Listed here are 11 crystals of three elements together with their volume per atom, Young's modulus and minimum direct gap, each calculated with PBEsol+D3 in GPAW.

| crystal | volume per atom (Å³) | Young's modulus (GPa) | minimum direct gap (eV) |
|---|---|---|---|
| CsNa2Bi (Heusler) | 32.687 | 26 | 0.21 |
| CsCdBr3 (cubic perovskite) | 32.402 | 42 | 1.17 |
| CsGeBr3 (cubic perovskite) | 32.244 | 44 | 0.25 |
| CsNa2Sb (Heusler) | 31.062 | 28 | 0.91 |
| Cd3Te2Se (I-4m2) | 30.822 | 38 | 0.58 |
| CsNa2As (Heusler) | 27.701 | 12 | 0.65 |
| Al3Sb2As (P3m1) | 26.605 | 80 | 0.49 |
| CsZnCl3 (cubic perovskite) | 24.091 | 61 | 1.68 |
| GaInP2 (P-4m2) | 22.493 | 101 | 0.99 |
| Ga3AsP2 (P3m1) | 21.049 | 119 | 1.22 |
| Al3AsP2 (P3m1) | 21.001 | 110 | 2.39 |

- A larger volume per atom generally goes together with a lower Young's modulus in this table.
- Comparing CsCdBr3 with CsNa2As gives a counterexample. The volume per atom is larger for CsCdBr3 (32.402 Å³ against 27.701 Å³), while the Young's modulus is higher (42 GPa against 12 GPa).
- Along CsNa2As 12 GPa, CsNa2Sb 28 GPa, CsNa2Bi 26 GPa, where a single element moves down its group, the Young's modulus rises at some steps and falls at others.